### Computed effective electron mass, volume per atom and effective hole mass for crystals that contain lutetium

This table lists 6 crystals that contain lutetium. For each one it gives the effective electron mass, volume per atom and effective hole mass. All values were calculated with PBE+D3 in CP2K.

| crystal | electron mass (mₑ) | volume per atom (Å³) | hole mass (mₑ) |
|---|---|---|---|
| Lu2AlGaO6 (C2/m) | 0.37 | 11.17 | 2.444 |
| LuAlGaInO6 (Cm) | 0.28 | 11.73 | 2.259 |
| LuGa3O6 (Cm) | 0.26 | 12.05 | 0.940 |
| La2LuAlO6 (C2/m) | 0.84 | 12.87 | 1.401 |
| LuBiO3 (P3m1) | 0.34 | 14.41 | 0.460 |
| NaLuSeS (I4_1md) | 0.36 | 22.30 | 0.509 |

The volume per atom and the effective hole mass mostly pull in opposite directions. The crystals with the larger volume per atom tend to have the smaller effective hole mass. The trend isn't perfect. Compare La2LuAlO6 with LuGa3O6. Volume per atom: 12.87 Å³ and 12.05 Å³. Effective hole mass: 1.401 mₑ and 0.940 mₑ. So La2LuAlO6 has the larger volume per atom, but its effective hole mass is larger. Now group them. Crystals that contain gallium: 3 of them, mean volume per atom 11.65 Å³. All the others: mean volume per atom 16.53 Å³.